Below are 11 crystals that contain hafnium with their densities of states near the Fermi level. The values come from rSCAN calculations in VASP. The crystal structures had previously been relaxed with PBEsol. The mean atomic mass needs no calculation beyond the formula itself.

\begin{tabular}{lrrr}
\hline
crystal & structure & DOS within 0.2 eV of the Fermi level (states/eV per atom) & mean atomic mass (u) \\
\hline
HfAlTlBi2 & P-4m2 & 0.62 & 166 \\
Hf2Si & I4/mcm & 0.35 & 128 \\
HfSnSe4 & Cmmm & 0.13 & 102 \\
Hf2CS & P6\_3/mmc & 0.17 & 100 \\
ZrHf2C3 & I4/mmm & 0.12 & 81 \\
ZrHfNbN3 & Imm2 & 0.31 & 67 \\
HfMo3N4 & P4/mmm & 0.63 & 65 \\
Zr3HfN4 & P4/mmm & 0.30 & 64 \\
BaHfTi2O6 & P4/mmm & 0.46 & 51 \\
Zr2HfAl2N5 & R-3m & 0.22 & 48 \\
HfTi3N4 & P4/mmm & 0.39 & 47 \\
\hline
\end{tabular}

Of all the entries, HfMo3N4 has the highest density of states near the Fermi level, at 0.63 states/eV per atom. The lowest is that of ZrHf2C3, at 0.12 states/eV per atom. Across this table, the mean atomic mass gives no clear guide to the density of states near the Fermi level. The mean density of states near the Fermi level is 0.24 states/eV per atom over the 4 crystals that contain zirconium and 0.39 states/eV per atom over the remainder.